The 19 films with (001) faces in the table come with their density of states near the Fermi level, work function, surface energy and mean nearest-neighbour distance. These are PBEsol results from Quantum ESPRESSO.

```
crystal,crystal structure,film,DOS within 0.2 eV of the Fermi level (states/eV per atom),work function (eV),surface energy (J/m²),mean nearest-neighbour distance (Å)
Y(001),fcc,9.9 Å,2.07,2.748,1.05,3.404
BaHgPb(001),C2/m,18.3 Å,0.40,2.850,0.48,3.170
YSb(001),rock salt,9.2 Å,0.14,3.978,0.65,3.010
Hf2Au(001),I4/mmm,5.8 Å,1.98,4.042,2.87,2.892
Ag(001),fcc,8.2 Å,0.29,4.348,1.11,2.843
Ti(001),fcc,12.2 Å,2.05,4.147,1.80,2.792
Au4Pd(001),C2/m,6.0 Å,0.37,5.062,1.27,2.760
Pd(001),fcc,5.9 Å,2.24,5.255,1.94,2.721
ReTe2(001),Pa-3,6.5 Å,0.55,4.016,0.29,2.695
ZrGe(001),rock salt,16.2 Å,0.21,4.373,1.06,2.673
CuAuSn2(001),Pnnm,4.3 Å,0.56,4.471,0.86,2.637
Rh3Te4(001),C2/m,17.8 Å,0.69,4.776,1.19,2.609
BaPtSi(001),P2_13,9.9 Å,0.53,3.073,1.12,2.585
MoAs(001),Pnma,6.4 Å,0.99,4.657,2.05,2.540
CoCu(001),Pmmn,5.0 Å,1.03,4.437,2.14,2.410
IrS2(001),Pa-3,8.5 Å,0.46,5.052,0.74,2.285
Cr3S4(001),C2/m,5.2 Å,0.70,5.411,1.15,2.171
PdF2(001),rutile,5.2 Å,0.89,5.604,0.60,1.975
YCrO4(001),I4_1/a,8.4 Å,0.44,4.854,0.71,1.795
```

The work function and the mean nearest-neighbour distance tend to move in opposite directions. Pd(001) and CoCu(001) go against this tendency. Pd(001) has the larger work function (5.255 eV against 4.437 eV), but its mean nearest-neighbour distance is larger (2.721 Å against 2.410 Å). The largest mean nearest-neighbour distance in the table belongs to Y(001), at 3.404 Å. The smallest belongs to YCrO4(001), at 1.795 Å.